The following table holds the surface energy and mean nearest-neighbour distance of 8 films that contain platinum. All values come from calculations with PET-OMat-S in UPET.

```
crystal        crystal structure    film  surface energy (J/m²)  mean nearest-neighbour distance (Å)
K2PtC2(11-20)              P-3m1   7.6 Å                    0.3                                 2.06
CoNi3Pt2(100)               C2/m  12.8 Å                    1.4                                 2.53
Pt2Si3(11-20)           P6_3/mmc   3.9 Å                    1.1                                 2.39
PtIrSi2(100)              Pmn2_1   7.1 Å                    1.8                                 2.36
VPtSi(110)          half-Heusler   4.1 Å                    1.7                                 2.43
CdPt3(111)            Cu3Au type   6.9 Å                    1.2                                 2.80
TiPtSi(001)                 Pnma   7.4 Å                    2.1                                 2.49
Mn2PdPt(110)                Pmmm   8.9 Å                    1.3                                 2.66
```

In this table the mean nearest-neighbour distance and the surface energy show no clear relation. CdPt3(111) gives the largest mean nearest-neighbour distance, 2.80 Å. At the other end, K2PtC2(11-20) gives 2.06 Å.